Table of density, volume per atom and minimum direct gap for crystals that contain arsenic

The table below lists density, volume per atom and minimum direct gap for 10 crystals that contain arsenic. All values were calculated at the PBE+D3 level with VASP 6.6.1.

```
crystal      structure  density (g/cm³)  volume per atom (Å³)  minimum direct gap (eV)
GaAs          wurtzite             5.17                23.226                      0.3
In5AsP4            I-4             4.85                26.459                      0.4
AlInAs2          P-4m2             4.70                25.784                      0.6
Al3Ga2InAs6       P31m             4.52                24.012                      0.7
GaAlAs2         Pmc2_1             4.41                23.203                      1.0
GaAlAs2          P-4m2             4.41                23.200                      1.0
Mg3As2           P-3m1             3.55                20.858                      1.1
Al3SbAs2         I-4m2             3.87                25.207                      1.1
Ga4AsP3           Amm2             4.39                21.104                      1.2
Al3InAs4         P-43m             4.21                24.399                      1.3
```

At the upper end of the minimum direct gap range is Al3InAs4 with 1.3 eV. At the lower end is GaAs with 0.3 eV. A higher density mostly goes with a smaller minimum direct gap in this set. A counterexample is Al3InAs4 against Mg3As2: its density is higher (4.21 g/cm³ against 3.55 g/cm³), but its minimum direct gap of 1.3 eV is larger than the 1.1 eV of Mg3As2.